Calculated density of states near the Fermi level, volume per atom and density for crystals with the cubic perovskite structure that contain oxygen

This table covers density of states near the Fermi level, volume per atom and density for 15 crystals with the cubic perovskite structure that contain oxygen. The numbers come from calculations. They were run in VASP 6.6.1 with r2SCAN+rVV10. The mean atomic mass is known from the formula alone. The calculations do not produce it.

```
crystal  DOS within 0.2 eV of the Fermi level (states/eV per atom)  volume per atom (Å³)  mean atomic mass (u)  density (g/cm³)
BaRuO3                                                       0.252                 13.05                  57.3              7.3
BaGeO3                                                       0.094                 11.94                  51.6              7.2
BaWO3                                                        0.333                 13.14                  73.8              9.3
BaNbO3                                                       0.259                 14.05                  55.6              6.6
BaMoO3                                                       0.374                 13.08                  56.3              7.1
RuBiO3                                                       0.581                 12.27                  71.6              9.7
VAlO3                                                        0.431                  9.22                  25.2              4.5
TiBiO3                                                       0.493                 12.13                  61.0              8.3
BaPbO3                                                       0.369                 15.85                  78.5              8.2
BaTaO3                                                       0.233                 13.64                  73.3              8.9
LaCuO3                                                       0.218                 11.26                  50.1              7.4
LaTiO3                                                       0.401                 12.11                  47.0              6.4
LaAgO3                                                       0.167                 13.27                  59.0              7.4
LaAuO3                                                       0.146                 13.97                  76.8              9.1
MoPbO3                                                       0.400                 12.69                  70.2              9.2
```

BaPbO3 has the largest volume per atom in the table, at 15.85 Å³. VAlO3 has the smallest, at 9.22 Å³. Compare the mean atomic mass with the volume per atom. Crystals with a higher mean atomic mass mostly have a larger volume per atom too. This is a tendency, not a rule. RuBiO3 and BaNbO3 break this trend. RuBiO3 has the higher mean atomic mass of the two, 71.6 u against 55.6 u. Yet its volume per atom is smaller: 12.27 Å³ against 14.05 Å³. TiBiO3 and BaMoO3 likewise go against the tendency. The mean atomic mass of TiBiO3 is 61.0 u, and that of BaMoO3 is 56.3 u. The higher mean atomic mass belongs to TiBiO3. Even so, TiBiO3 has the smaller volume per atom. Its value is 12.13 Å³, compared with 13.08 Å³ for BaMoO3.